The table contains 10 oxygen interstitials together with their density of states near the Fermi level and defect formation energy, which were calculated with r2SCAN in the unnamed plane-wave code.

| crystal | crystal structure | defect | DOS within 0.4 eV of the Fermi level (states/eV per atom) | defect formation energy (eV) |
|---|---|---|---|---|
| Zr3Ag | Cu3Au type | O interstitial, cell of 33 atoms | 1.10 | -5.78 |
| TaNbCo6 | P-6m2 | O interstitial, cell of 25 atoms | 0.87 | -1.06 |
| LuTiSi | P4/nmm | O interstitial, cell of 25 atoms | 0.71 | -4.85 |
| Ti2N | P4_2/mnm | O interstitial, cell of 25 atoms | 0.47 | -4.39 |
| Ta4Nb4CN3 | P3m1 | O interstitial, cell of 49 atoms | 0.40 | -2.76 |
| YGa3Pt | I-4m2 | O interstitial, cell of 26 atoms | 0.34 | -2.44 |
| Zr5HfN6 | P2/m | O interstitial, cell of 25 atoms | 0.28 | -0.60 |
| TaB | rock salt | O interstitial, cell of 33 atoms | 0.19 | 1.40 |
| W3Si5Ge | Fmm2 | O interstitial, cell of 28 atoms | 0.17 | 1.73 |
| Ba3FeBi2O9 | P-3m1 | O interstitial, cell of 31 atoms | 0.08 | 1.26 |

The density of states near the Fermi level ranged from 0.08 states/eV per atom for the O interstitial in Ba3FeBi2O9 to 1.10 states/eV per atom for the O interstitial in Zr3Ag. Crystals with a higher defect formation energy tended to have a lower density of states near the Fermi level. The trend was broken by the O interstitial in TaNbCo6 and the O interstitial in Ti2N: although the defect formation energy of the O interstitial in TaNbCo6 (-1.06 eV) was higher than that of the O interstitial in Ti2N (-4.39 eV), its density of states near the Fermi level (0.87 states/eV per atom) was higher than that of the O interstitial in Ti2N (0.47 states/eV per atom). The defect energies were for neutral defects, with atoms exchanged with the pure elements.